Mean nearest-neighbour distance and surface energy of films with (11-20) faces

This table lists 19 films with (11-20) faces with their mean nearest-neighbour distance and surface energy. All values were calculated with PET-MAD-S 1.6 in UPET.

| crystal | crystal structure | film | mean nearest-neighbour distance (Å) | surface energy (J/m²) |
|---|---|---|---|---|
| GaAuTe2(11-20) | P3m1 | 4.4 Å | 2.5974 | 0.09 |
| Cd2TeSe(11-20) | P3m1 | 4.5 Å | 2.6349 | 0.24 |
| Zn2TeSe(11-20) | R3m | 4.2 Å | 2.4332 | 0.30 |
| ZnTe(11-20) | wurtzite | 8.6 Å | 2.5919 | 0.31 |
| InPb(11-20) | R-3m | 14.0 Å | 3.2488 | 0.38 |
| CdHgS2(11-20) | R3m | 6.2 Å | 2.4842 | 0.39 |
| In2TeC(11-20) | R3m | 3.9 Å | 2.2780 | 0.44 |
| La2Se2S(11-20) | P-6m2 | 9.3 Å | 2.8168 | 0.59 |
| AlGaPN(11-20) | R3m | 7.1 Å | 1.9734 | 0.60 |
| Al5Sb2P3(11-20) | R3m | 8.2 Å | 2.4039 | 0.68 |
| Al2BAs3(11-20) | P3m1 | 9.5 Å | 2.2416 | 0.68 |
| Al3In2As2P3(11-20) | R3m | 8.1 Å | 2.3955 | 0.78 |
| GaP(11-20) | wurtzite | 5.8 Å | 2.3228 | 0.85 |
| Al2CS(11-20) | R3m | 6.9 Å | 1.9857 | 1.30 |
| ScAlN2(11-20) | P-6m2 | 7.0 Å | 1.9621 | 1.53 |
| Nb2CN(11-20) | P3m1 | 5.0 Å | 2.0195 | 1.75 |
| TaNbC2(11-20) | P-6m2 | 7.4 Å | 2.0907 | 2.66 |
| MgTiB4(11-20) | P6/mmm | 6.0 Å | 1.9092 | 3.25 |
| Re(11-20) | hcp | 6.9 Å | 2.5612 | 3.63 |

Sorting by mean nearest-neighbour distance brings out a trend: the surface energy is mostly lower where the mean nearest-neighbour distance is larger, even if not in every case. Against this tendency, Re(11-20) has a larger mean nearest-neighbour distance than AlGaPN(11-20) (2.5612 Å against 1.9734 Å) but a higher surface energy (3.63 J/m² against 0.60 J/m²). La2Se2S(11-20) and Zn2TeSe(11-20) form a further exception. The mean nearest-neighbour distance of La2Se2S(11-20), 2.8168 Å, is larger than the 2.4332 Å of Zn2TeSe(11-20), whereas the surface energy of La2Se2S(11-20), 0.59 J/m², is higher than the 0.30 J/m² of Zn2TeSe(11-20). Of all entries, InPb(11-20) has the largest mean nearest-neighbour distance (3.2488 Å) and MgTiB4(11-20) the smallest (1.9092 Å).